For 10 crystals of space group Pmmn, the table gives the volume per atom and density that MACE-MPA-0 calculations in MACE 0.3.16 yield.

```json
[
  {"crystal": "NbVN2", "volume per atom (Å³)": 9.8, "density (g/cm³)": 7.3},
  {"crystal": "Ti2CN", "volume per atom (Å³)": 9.8, "density (g/cm³)": 5.1},
  {"crystal": "HfTiN2", "volume per atom (Å³)": 10.6, "density (g/cm³)": 10.0},
  {"crystal": "ZrTa2C3", "volume per atom (Å³)": 11.7, "density (g/cm³)": 11.5},
  {"crystal": "ZrHfN2", "volume per atom (Å³)": 11.9, "density (g/cm³)": 10.4},
  {"crystal": "PtSi", "volume per atom (Å³)": 14.4, "density (g/cm³)": 12.8},
  {"crystal": "PtIr3", "volume per atom (Å³)": 14.6, "density (g/cm³)": 22.0},
  {"crystal": "FePd3", "volume per atom (Å³)": 14.8, "density (g/cm³)": 10.5},
  {"crystal": "Pd4SiGe", "volume per atom (Å³)": 14.9, "density (g/cm³)": 9.8},
  {"crystal": "LiSbSe2", "volume per atom (Å³)": 23.8, "density (g/cm³)": 5.0}
]
```

Across the table, the volume per atom and the density vary without any evident connection. The density follows from two quantities: the mean atomic mass and the volume per atom. Their ratio, taken in u per Å³ and multiplied by 1.6605, gives g/cm³. Of all entries, PtIr3 has the highest density, at 22.0 g/cm³, and LiSbSe2 the lowest density, at 5.0 g/cm³. Although the volume per atom of PtIr3 (14.6 Å³) almost equals that of FePd3 (14.8 Å³), their densities differ clearly: 22.0 g/cm³ against 10.5 g/cm³.